Below are minimum direct gaps for 11 crystals of four elements. The values were computed with PBEsol, using SIESTA 5.4.2. Unlike the other values, the mean atomic mass is not computed. It is derived from the formula.

| crystal | structure | minimum direct gap (eV) | mean atomic mass (u) |
|---|---|---|---|
| Mg3ZnGe2O8 | R-3m | 2.173 | 29 |
| KLiI2O8 | R-3m | 2.172 | 36 |
| Hf2SnPb3O9 | P4/mmm | 2.428 | 83 |
| GaInBi2O6 | P-6m2 | 1.847 | 70 |
| AlInCO | P6_3mc | 0.262 | 42 |
| Ga2InBN4 | Cm | 1.096 | 40 |
| ZrAl2PbO6 | R32 | 2.764 | 45 |
| ZnGa4CdSe8 | C2 | 1.370 | 78 |
| GaB2As2P | P3m1 | 1.373 | 45 |
| LaIn2BiO6 | R32 | 1.982 | 67 |
| AlGaSbP | R3m | 0.425 | 62 |

For these crystals, mean atomic mass and minimum direct gap are not related in any evident way. The 7 crystals that contain oxygen have a mean minimum direct gap of 1.947 eV, the others one of 1.066 eV.